## Crystals that contain nitrogen: formation energy and Fermi velocity

The table covers 8 crystals that contain nitrogen. Its columns give the formation energy and Fermi velocity, as calculated with PW91 in Quantum ESPRESSO 7.5.

```
crystal  structure  formation energy (eV/atom)  mean Fermi velocity (×10⁵ m/s)
ZrHfN2      P4/mmm                     -1.7879                            9.78
HfTaCN      P4/mmm                     -1.1733                            8.79
HfTiCN      P4/mmm                     -1.3975                            6.67
HfMoN         P3m1                     -0.8070                            5.51
Sb2AsN       P-4m2                      0.5687                            4.48
NbN      NiAs type                     -1.1793                            4.48
HfNbN         P3m1                     -1.1057                            3.52
HfRuN         P3m1                     -0.5127                            3.51
```

- The Fermi velocity of ZrHfN2 is 9.78 ×10⁵ m/s. This is the highest value in the table. The Fermi velocity of HfRuN is the lowest, at 3.51 ×10⁵ m/s.
- Crystals with a higher Fermi velocity mostly have a lower formation energy.
- HfMoN goes against this tendency when set beside NbN. Its Fermi velocity is higher (5.51 ×10⁵ m/s against 4.48 ×10⁵ m/s). Its formation energy is higher (-0.8070 eV/atom against -1.1793 eV/atom).